Calculated minimum optical phonon frequency, c-axis lattice thermal conductivity at 300 K and maximum zone-centre phonon frequency without LO shift of crystals that contain oxygen

For 13 crystals that contain oxygen, the minimum optical phonon frequency, c-axis lattice thermal conductivity at 300 K and maximum zone-centre phonon frequency without LO shift were obtained from PBEsol calculations carried out with the unnamed code, and the results are collected in the following table.

```
crystal     structure  min. optical phonon at Γ (cm⁻¹)  c-axis lattice thermal conductivity at 300 K (W/(m K))  max. phonon at Γ, no LO shift (cm⁻¹)
Zr2SiGeO8         I-4                              158                                                     8.2                                 835.8
Zn2GaIn3O8       R-3m                               77                                                    13.9                                 602.7
LaScO3          P-6m2                              109                                                    12.0                                 648.0
MgTiO3            R3c                              239                                                    11.1                                 782.1
GaInO3            R32                              129                                                     8.2                                 622.4
Ga2O3        P6_3/mmc                               91                                                     6.6                                 695.9
Mg3ZnSi2O8       R-3m                              137                                                    14.5                                 808.5
Ga2O3             R3m                              126                                                     7.5                                 699.1
SiO2           rutile                              216                                                   113.9                                 924.5
AlInO3            R32                              149                                                     8.1                                 666.5
Mg3ZnGe2O8       R-3m                              139                                                    16.3                                 741.4
Ba2HfTiO6        P4mm                               89                                                     5.8                                 759.6
CdO          wurtzite                               55                                                    16.8                                 432.3
```

Knowing the c-axis lattice thermal conductivity at 300 K of a crystal in the table gives little indication of its minimum optical phonon frequency. Splitting the table into the 3 crystals that contain silicon and the remainder gives mean c-axis lattice thermal conductivities at 300 K of 45.5 W/(m K) and 10.6 W/(m K), respectively.